Comparing point defects in crystals that contain nitrogen by density of states near the Fermi level, substitution energy, change in volume per atom and distance to the site's neighbours

Here we collect 10 point defects in crystals that contain nitrogen and their density of states near the Fermi level, substitution energy, change in volume per atom and distance to the site's neighbours. Every value was calculated with r2SCAN, using the unnamed plane-wave code.

```
crystal     crystal structure                      defect  DOS within 0.4 eV of the Fermi level (states/eV per atom)  substitution energy (eV)  change in volume (%)  mean distance to neighbours (Å)
Zr2Ti3N5                 R-3m  Ta-doped, cell of 40 atoms                                                        0.4                       1.6                -0.723                            2.205
NbMoN2                  P-6m2   W-doped, cell of 36 atoms                                                        0.6                       0.4                 0.056                            2.142
HfN                 rock salt   O-doped, cell of 32 atoms                                                        0.3                      -1.0                 0.258                            2.372
ZrHf2Ti2N5               C2/m  Mo-doped, cell of 30 atoms                                                        0.4                       2.8                 0.279                            2.283
NbMo2CN2                 P3m1   B-doped, cell of 24 atoms                                                        0.2                       0.1                 0.676                            2.229
In5P3N2                   R3m  Pb-doped, cell of 30 atoms                                                        0.1                       1.3                 1.288                            2.222
TiMo7N8                  P3m1   F-doped, cell of 32 atoms                                                        0.4                      -0.4                 1.644                            2.373
Ti4C3N                   R-3m   S-doped, cell of 32 atoms                                                        0.2                       2.2                 3.490                            2.332
MoN                   WC type  Bi-doped, cell of 36 atoms                                                        0.5                       5.0                 3.852                            2.418
WN                    WC type  Se-doped, cell of 36 atoms                                                        0.5                       4.2                 4.003                            2.424
```

Se-doped WN comes out with the largest change in volume per atom, at 4.003 %, while Ta-doped Zr2Ti3N5 has the smallest change in volume per atom, at -0.723 %. There is a rough trend that the change in volume per atom is larger where the distance to the site's neighbours is larger. O-doped HfN and Pb-doped In5P3N2 go the other way. Although the distance to the site's neighbours of O-doped HfN (2.372 Å) is larger than that of Pb-doped In5P3N2 (2.222 Å), the change in volume per atom of O-doped HfN (0.258 %) is smaller than that of Pb-doped In5P3N2 (1.288 %).